The following values of volume per atom, density and density of states near the Fermi level were calculated for 6 crystals that contain strontium with SCAN, using VASP. The mean atomic mass is derived from the formula of each crystal and is not a calculated quantity.

```
crystal     structure  volume per atom (Å³)  density (g/cm³)  DOS within 0.2 eV of the Fermi level (states/eV per atom)  mean atomic mass (u)
SrMg2ZnIn        I4mm                 25.65             4.10                                                       0.59                 63.29
BaSrZrNbO6      F-43m                 14.11             5.95                                                       0.22                 50.51
SrAgO2         P4/mmm                 14.76             6.40                                                       0.15                 56.87
SrFe2As2       I4/mmm                 17.67             6.56                                                       0.55                 69.83
SrGa2Au3       P6/mmm                 19.99            11.33                                                       0.39                136.33
SrGa2Pt3       P6/mmm                 17.76            12.66                                                       0.26                135.38
```

In most cases, a higher density of states near the Fermi level goes with a larger volume per atom. BaSrZrNbO6 and SrAgO2 run against this tendency: BaSrZrNbO6 has the higher density of states near the Fermi level (0.22 states/eV per atom against 0.15 states/eV per atom), yet its volume per atom is smaller (14.11 Å³ against 14.76 Å³).